Table of Young's modulus, formation energy and refractive index for crystals that contain sulfur

Below are the Young's modulus, formation energy and refractive index for 8 crystals that contain sulfur. I computed every value with PBE+D3(BJ) in VASP.

| crystal | structure | Young's modulus (GPa) | formation energy (eV/atom) | long-wavelength refractive index |
|---|---|---|---|---|
| WMo3S8 | Pmm2 | 113 | -0.99 | 3.5 |
| W2TeS3 | Pmc2_1 | 107 | -0.70 | 3.6 |
| PtSnS4 | C2/m | 66 | -0.51 | 3.3 |
| SeS2 | C2 | 29 | -0.05 | 3.0 |
| GaSBr | Pmmn | 49 | -0.79 | 2.5 |
| PtSnS4 | P3m1 | 67 | -0.48 | 3.3 |
| SnS2 | P6_3mc | 58 | -0.53 | 2.8 |
| WMoSeS3 | P3m1 | 112 | -0.89 | 3.6 |

The 3 crystals that contain tungsten have a mean refractive index of 3.6, the others one of 3.0. I see a tendency for the refractive index to be higher where the Young's modulus is higher. Compare WMo3S8 and W2TeS3. The Young's modulus of WMo3S8 is higher (113 GPa against 107 GPa), and still its refractive index is lower (3.5 against 3.6).